**Tabulated gap between filled and empty levels and maximum atomic spin moment of point defects in crystals that contain oxygen**

The table below lists the gap between filled and empty levels and maximum atomic spin moment of 8 point defects in crystals that contain oxygen, calculated with PBE+D3 in CP2K 2026.2. Structural relaxation preceded these calculations and was performed with r2SCAN.

```
crystal     crystal structure                       defect  gap between filled and empty levels (eV)  max. spin moment of an atom (μB)
BPO4                      I-4  P vacancy, cell of 47 atoms                                      0.62                              1.18
GeSn3O8                  Immm    N-doped, cell of 24 atoms                                      1.00                              0.86
AlHO2                    Pa-3    P-doped, cell of 32 atoms                                      0.86                              0.80
K2Al2Sb2O7              P-3m1   Sn-doped, cell of 26 atoms                                      0.77                              0.56
Li3AsO4                Pmn2_1   Cl-doped, cell of 32 atoms                                      0.62                              0.44
KNO3                      R3m   Ba-doped, cell of 35 atoms                                      0.00                              0.12
ZnCdSiGeO6                 R3   Al-doped, cell of 40 atoms                                      0.00                              0.10
MgCdC2O6                  R-3   Li-doped, cell of 40 atoms                                      0.00                              0.07
```

For most pairs of crystals, the one with the larger gap between filled and empty levels also has the larger maximum atomic spin moment. The comparison of P-doped AlHO2 with the P vacancy in BPO4 departs from the trend: the gap between filled and empty levels is 0.86 eV for P-doped AlHO2 and 0.62 eV for the P vacancy in BPO4, but the maximum atomic spin moment is 0.80 μB and 1.18 μB, so P-doped AlHO2 has the smaller value.